The table listed the formation energy, density and lattice parameter a of 8 crystals of space group P4/nmm that contain mercury, calculated with PET-OMat-S in UPET 0.3.1.

| crystal | formation energy (eV/atom) | density (g/cm³) | a (Å) |
|---|---|---|---|
| TiHg | -0.004 | 10.784 | 3.4595 |
| ScHgC2 | 0.310 | 6.795 | 3.6859 |
| NaHgSb | -0.170 | 6.653 | 4.8454 |
| NaScInHg | -0.247 | 6.837 | 5.0003 |
| KNaInHg | -0.108 | 4.770 | 5.1348 |
| NaGdInHg | -0.345 | 7.836 | 5.2339 |
| NaEuInHg | -0.350 | 7.218 | 5.3318 |
| NaSrInHg | -0.314 | 5.864 | 5.4319 |

- Crystals with a higher formation energy tended to have a smaller lattice parameter a.
- Compared with TiHg, ScHgC2 had a higher formation energy, 0.310 eV/atom against -0.004 eV/atom, but a larger lattice parameter a, 3.6859 Å against 3.4595 Å, contrary to the tendency.
- For the 5 crystals that contain indium, the mean lattice parameter a came to 5.2265 Å. The remaining crystals averaged 3.9969 Å.
- The largest lattice parameter a was calculated for NaSrInHg, at 5.4319 Å, and the smallest lattice parameter a for TiHg, at 3.4595 Å.